Change in volume per atom and distance to the site's neighbours, computed for point defects in crystals that contain carbon

Here are 9 point defects in crystals that contain carbon, and for each one we've got the change in volume per atom and distance to the site's neighbours, computed with GFN1-xTB using tblite 0.8.0.

```
crystal    crystal structure                                             defect  change in volume (%)  mean distance to neighbours (Å)
C                       R-3m                         Si-doped, cell of 32 atoms                   8.6                             1.80
Ti4CN3                  Cmmm                                            16.7% F                   3.0                             2.19
TiC                rock salt                         Se-doped, cell of 54 atoms                   2.5                             2.36
Ti4C3                   C2/m  6.25% Pb, +3% biaxial strain in the (10-10) plane                   2.4                             2.31
Si4GeSnC4               P3m1                          B-doped, cell of 30 atoms                   1.1                             2.04
Ti2CN                   Pmmm                                           4.17% Zr                   0.0                             2.15
TaSi3C4                 P3m1                                            4.17% N                  -0.5                             2.05
SiGe6C                  P3m1                          P-doped, cell of 32 atoms                  -1.0                             2.40
VC                 rock salt                         Nb-doped, cell of 32 atoms                  -1.9                             2.12
```

If you try to line up distance to the site's neighbours against change in volume per atom here, no pattern really shows up. The range of change in volume per atom runs from -1.9 % for Nb-doped VC up to 8.6 % for Si-doped C.